# Crystals that contain tantalum with their computed density, density of states near the Fermi level and formation energy

This entry collects 15 crystals that contain tantalum. For each one, the density, density of states near the Fermi level and formation energy were calculated with PBE, and the runs were done in Quantum ESPRESSO.

```
crystal                    density (g/cm³)  DOS within 0.2 eV of the Fermi level (states/eV per atom)  formation energy (eV/atom)
Ta2Ag (CdI2 type)                    14.27                                                       0.76                        0.39
Ta5NbPtIr (Pmm2)                     16.58                                                       0.73                       -0.45
TaPdGe (P4/nmm)                      11.60                                                       0.68                       -0.21
TaAl4Co (R-3m)                        5.73                                                       0.65                        0.06
Ta4PBr (P4mm)                        11.66                                                       0.64                       -0.27
TaNbN (P4/nmm)                       12.05                                                       0.60                       -0.71
Ta4B3 (R3m)                          13.46                                                       0.50                       -0.50
TaVN (P3m1)                          11.19                                                       0.49                       -0.85
TaW2N3 (P-6m2)                       15.52                                                       0.46                       -0.42
TaPbO3 (cubic perovskite)            10.63                                                       0.44                       -2.03
Ta2NbVN4 (P3m1)                       9.30                                                       0.36                       -0.79
TaAl2Ru3 (P4/mmm)                    10.32                                                       0.36                       -0.66
TiTaAl6 (C2/m)                        5.10                                                       0.32                       -0.37
CaTaO3 (cubic perovskite)             6.86                                                       0.24                       -2.76
Ta2Nb3P5 (Amm2)                       8.27                                                       0.20                       -1.00
```

Of all entries, Ta2Ag has the highest formation energy (0.39 eV/atom) and CaTaO3 has the lowest formation energy (-2.76 eV/atom). Looking down the table, you will see that a higher formation energy mostly comes with a higher density of states near the Fermi level, although not in every case. TaNbN runs against this trend. Its density of states near the Fermi level is higher than that of TiTaAl6 (0.60 states/eV per atom against 0.32 states/eV per atom), yet its formation energy is lower (-0.71 eV/atom against -0.37 eV/atom). A further case is Ta5NbPtIr compared with Ta4PBr: Ta5NbPtIr has a higher density of states near the Fermi level, 0.73 states/eV per atom against 0.64 states/eV per atom, but a formation energy that is lower, -0.45 eV/atom against -0.27 eV/atom.